Crystals that contain germanium: calculated effective hole mass, minimum direct gap and effective electron mass

Using the unnamed code at the r2SCAN+rVV10 level, the effective hole mass, minimum direct gap and effective electron mass were computed for 7 crystals that contain germanium, and the table below reports them. A prior relaxation with rVV10 provided the crystal structures on which these calculations are based. The mean atomic mass listed here is derived from the formula, not computed by the workflow.

<table>
<tr><th>crystal</th><th>hole mass (mₑ)</th><th>mean atomic mass (u)</th><th>minimum direct gap (eV)</th><th>electron mass (mₑ)</th></tr>
<tr><td>GeSnBi4Te8 (C2/m)</td><td>0.105</td><td>146.3</td><td>0.635</td><td>0.14</td></tr>
<tr><td>GeBi2Te2S2 (R3m)</td><td>1.406</td><td>115.7</td><td>0.746</td><td>0.19</td></tr>
<tr><td>Ge6Sn2Te3Se5 (Pm)</td><td>0.312</td><td>90.7</td><td>0.723</td><td>0.30</td></tr>
<tr><td>GePbO2 (P4/nmm)</td><td>1.533</td><td>78.0</td><td>1.893</td><td>0.37</td></tr>
<tr><td>Ge3SnSe2S2 (Pm)</td><td>0.545</td><td>69.8</td><td>1.447</td><td>0.36</td></tr>
<tr><td>Ge3Sn5O8 (Cm)</td><td>1.786</td><td>58.7</td><td>2.253</td><td>0.41</td></tr>
<tr><td>ZnGeO2 (Pmma)</td><td>0.940</td><td>42.5</td><td>0.321</td><td>0.47</td></tr>
</table>

The two properties tend to move together: where the minimum direct gap is larger, the effective hole mass is usually larger too. A counterexample appears with Ge6Sn2Te3Se5 and ZnGeO2: with 0.723 eV against 0.321 eV, Ge6Sn2Te3Se5 has the larger minimum direct gap, and still its effective hole mass is smaller, at 0.312 mₑ compared with 0.940 mₑ.